The table holds distance to the site's neighbours and change in volume per atom for 13 carbon-doped crystals. The values come from r2SCAN calculations run in VASP.

| crystal | crystal structure | defect | mean distance to neighbours (Å) | change in volume (%) |
|---|---|---|---|---|
| Si2GeN4 | spinel | C-doped, cell of 28 atoms | 1.917 | 1.117 |
| Ga5BP6 | P3m1 | C-doped, cell of 36 atoms | 1.998 | -2.964 |
| AlGa5As2N4 | P3m1 | C-doped, cell of 36 atoms | 2.006 | -0.355 |
| GaAlAs2 | P3m1 | C-doped, cell of 36 atoms | 2.007 | -3.608 |
| Al3Ga2InN6 | Cm | C-doped, cell of 36 atoms | 2.044 | 0.632 |
| ZnSnN2 | R3m | C-doped, cell of 28 atoms | 2.091 | 0.304 |
| InAlN2 | Cm | C-doped, cell of 36 atoms | 2.102 | 0.600 |
| TiN | rock salt | C-doped, cell of 32 atoms | 2.103 | 0.363 |
| MoN | P6_3/mmc | C-doped, cell of 32 atoms | 2.157 | 0.247 |
| W3MoN4 | P-6m2 | C-doped, cell of 24 atoms | 2.186 | 0.060 |
| SrMg2N2 | P-3m1 | C-doped, cell of 30 atoms | 2.274 | 1.480 |
| YSc4N5 | R-3m | C-doped, cell of 30 atoms | 2.365 | 0.788 |
| AlRe3 | Cmcm | C-doped, cell of 24 atoms | 2.538 | -3.526 |

In this table, change in volume per atom and distance to the site's neighbours show no clear relation. The largest change in volume per atom in the table belongs to C-doped SrMg2N2 (1.480 %), the smallest to C-doped GaAlAs2 (-3.608 %). Mean change in volume per atom: 0.524 % for the 10 crystals that contain nitrogen, -3.366 % for the rest.